The table below lists estimated Vickers hardness, formation energy, elastic constant C13 and bulk modulus for 11 crystals that contain boron, all calculated with PBEsol in Quantum ESPRESSO.

\begin{tabular}{lrrrrr}
\hline
crystal & structure & estimated Vickers hardness (GPa) & formation energy (eV/atom) & C13 (GPa) & bulk modulus (GPa) \\
\hline
InBP2 & R3m & 6.44 & 0.1380 & 60.29 & 86.12 \\
GaBN2 & P3m1 & 20.57 & -0.5799 & 109.28 & 245.49 \\
Al3B2As3P2 & R3m & 8.04 & -0.1336 & 48.74 & 91.97 \\
AlGaB2N4 & R3m & 20.79 & -0.8337 & 105.77 & 250.86 \\
AlBN2 & P3m1 & 21.71 & -1.0579 & 112.53 & 252.39 \\
B5As2P3 & R3m & 22.18 & -0.2526 & 43.66 & 157.44 \\
AlB2SbP2 & P3m1 & 11.10 & 0.0082 & 46.52 & 105.64 \\
GaBSbAs & R3m & 8.80 & 0.0749 & 33.66 & 83.21 \\
AlB3AsP3 & P3m1 & 13.81 & -0.1734 & 45.13 & 125.51 \\
B2SbAs & P-4m2 & 15.54 & 0.2296 & 66.17 & 119.62 \\
Al2BN3 & P3m1 & 16.72 & -1.1460 & 96.48 & 231.07 \\
\hline
\end{tabular}

Of all entries, AlBN2 shows the highest elastic constant C13, 112.53 GPa, and GaBSbAs the lowest, 33.66 GPa. There is a tendency for elastic constant C13 and bulk modulus to rise together: where the elastic constant C13 is higher, the bulk modulus is usually higher too.

Against the tendency, InBP2 and B5As2P3 stand the other way round in bulk modulus: InBP2 has the higher elastic constant C13 (60.29 GPa vs. 43.66 GPa), but a bulk modulus of 86.12 GPa, which is lower than 157.44 GPa. If you take the 4 crystals that contain nitrogen, their elastic constant C13 averages 106.02 GPa, while the rest come to 49.17 GPa.